Computed density of states near the Fermi level and maximum atomic spin moment of point defects in crystals that contain boron

Listed below are the density of states near the Fermi level and maximum atomic spin moment of 18 point defects in crystals that contain boron. The values were calculated with VASP at the PBEsol level.

| crystal | crystal structure | defect | DOS within 0.4 eV of the Fermi level (states/eV per atom) | max. spin moment of an atom (μB) |
|---|---|---|---|---|
| Mn2Co21B6 | Fm-3m | Pd-doped, cell of 29 atoms | 1.133 | 2.515 |
| MnB2 | P6/mmm | C-doped, cell of 24 atoms | 0.336 | 2.218 |
| Fe2MoB4 | Immm | B vacancy (9-fold site), cell of 34 atoms | 0.568 | 1.879 |
| Fe2B | I4/mcm | 12.5% C | 0.879 | 1.698 |
| FeCoB2 | P2_1/m | 12.5% Mn | 0.692 | 1.573 |
| MnCrB2 | Amm2 | Mn-on-Cr antisite, cell of 24 atoms | 0.765 | 1.571 |
| W2B | I4/mcm | Mn-doped, cell of 24 atoms | 0.548 | 1.505 |
| FeB | Cmcm | 8.33% Cr | 0.739 | 1.403 |
| Fe2CoNi3B6 | Amm2 | Cu-doped, cell of 24 atoms | 0.485 | 1.081 |
| AlFe2B2 | Cmmm | 25% N | 0.625 | 1.043 |
| Co2B | I4/mcm | P-doped, cell of 24 atoms | 1.076 | 0.938 |
| Co3NiB2 | Cmmm | 16.7% Pt | 0.983 | 0.935 |
| Fe3NiB4 | Pm | 6.25% C | 0.656 | 0.909 |
| CrB2 | P6/mmm | Cr vacancy, cell of 23 atoms | 0.598 | 0.742 |
| FeNi3B4 | Pm | Mo-doped, cell of 32 atoms | 0.409 | 0.738 |
| Mn2AlB2 | Cmmm | 10% Pb | 0.607 | 0.501 |
| UWB4 | Cmmm | U-on-W antisite, cell of 24 atoms | 0.811 | 0.297 |
| TaFeB | P-62m | C-doped, cell of 27 atoms | 0.607 | 0.002 |

Within this table, the maximum atomic spin moment shows no systematic dependence on the density of states near the Fermi level. The upper end of the maximum atomic spin moment range is occupied by Pd-doped Mn2Co21B6 (2.515 μB) and the lower end by C-doped TaFeB (0.002 μB).